The following elastic constant C33 and Young's modulus values were obtained from VASP calculations with r2SCAN. The set comprised 9 crystals that contain sulfur.

```
crystal	structure	C33 (GPa)	Young's modulus (GPa)
Ge3TeSeS	P3m1	28.0	55.4
LaTlS2	R-3m	61.9	58.0
Cd2TeS	R3m	80.3	41.0
Cd6Se5S	R3	84.0	41.6
Ga2SiS	I-42d	110.9	101.0
Al3CuAs2S2	P-4m2	111.7	103.0
SnSF2	P4/mmm	201.2	96.2
ZrSiS4	I4_1/amd	228.5	112.6
NiS	P4_2/mmc	267.5	73.9
```

Crystals with a higher Young's modulus generally had a higher elastic constant C33 as well. The trend did not hold for Al3CuAs2S2 compared with NiS. Although Al3CuAs2S2 had the higher Young's modulus (103.0 GPa versus 73.9 GPa), its elastic constant C33 (111.7 GPa) was lower than that of NiS (267.5 GPa). Comparing Ge3TeSeS with Cd2TeS gave one more exception. For Ge3TeSeS, the Young's modulus was higher (55.4 GPa as opposed to 41.0 GPa), whereas the elastic constant C33 was lower (28.0 GPa as opposed to 80.3 GPa). Of all entries, NiS had the highest elastic constant C33 (267.5 GPa) and Ge3TeSeS the lowest (28.0 GPa).